For 9 crystals of space group R-3, the table gives the lattice parameter c, volume per atom and density. The values come from calculations with PBEsol+U, carried out in VASP 6.6.1. The mean atomic mass is not a result of the calculations. It follows directly from the formula.

```
crystal	c (Å)	volume per atom (Å³)	density (g/cm³)	mean atomic mass (u)
CoPtF6	13.60	12.300	6.210	46.0
NiPtF6	13.53	11.858	6.437	46.0
ZnPtF6	13.48	11.923	6.519	46.8
CaLa2CrO6	13.43	12.993	5.954	46.6
CaY2CrO6	13.42	12.575	4.831	36.6
In6TeO12	9.04	12.358	7.132	53.1
In6MoO12	8.96	12.340	6.919	51.4
In6WO12	8.96	12.360	7.528	56.0
CrIn6O12	8.94	11.954	6.821	49.1
```

The lattice parameter c is largest for CoPtF6 (13.60 Å). It is smallest for CrIn6O12 (8.94 Å). Crystals with a higher mean atomic mass tend to have a smaller lattice parameter c. Compare ZnPtF6 with CaY2CrO6. The mean atomic mass is 46.8 u for ZnPtF6 and 36.6 u for CaY2CrO6. The lattice parameter c, however, is 13.48 Å for ZnPtF6 and 13.42 Å for CaY2CrO6, so it is larger for ZnPtF6. The tendency also fails for In6TeO12 and CrIn6O12. The mean atomic mass is higher for In6TeO12 (53.1 u) than for CrIn6O12 (49.1 u). The lattice parameter c, by contrast, is larger for In6TeO12 (9.04 Å) than for CrIn6O12 (8.94 Å). Averaged over the 4 crystals that contain indium, the lattice parameter c is 8.97 Å. For the remaining crystals the mean is 13.49 Å.